Using LAMMPS at the rigid-ion Morse level, we obtained the shear modulus, density and minimum optical phonon frequency of 7 crystals of space group Cmcm, as listed below. Only the mean atomic mass is derived from the formula, not from the calculations.

```
crystal	shear modulus (GPa)	mean atomic mass (u)	density (g/cm³)	min. optical phonon at Γ (cm⁻¹)
MgZr2O5	68.7	35.84	4.31	64.60
BaCaZr2O6	92.0	45.59	5.42	67.10
Li4SiO4	44.2	13.32	2.40	91.71
Al2SnO5	84.7	31.58	4.86	92.78
ZnGe2O5	89.6	36.33	5.67	94.79
ZrAl2O5	76.1	28.15	4.17	105.26
Sc2SnO5	70.7	36.08	4.48	113.25
```

Among the crystals listed, the highest shear modulus is found for BaCaZr2O6, at 92.0 GPa, while Li4SiO4 has the lowest, at 44.2 GPa. Crystals with a higher shear modulus tend to have a higher density as well. For BaCaZr2O6 and ZnGe2O5, the trend does not hold: the shear modulus is 92.0 GPa for BaCaZr2O6 and 89.6 GPa for ZnGe2O5, whereas the density is 5.42 g/cm³ and 5.67 g/cm³, respectively, so the density of BaCaZr2O6 is lower.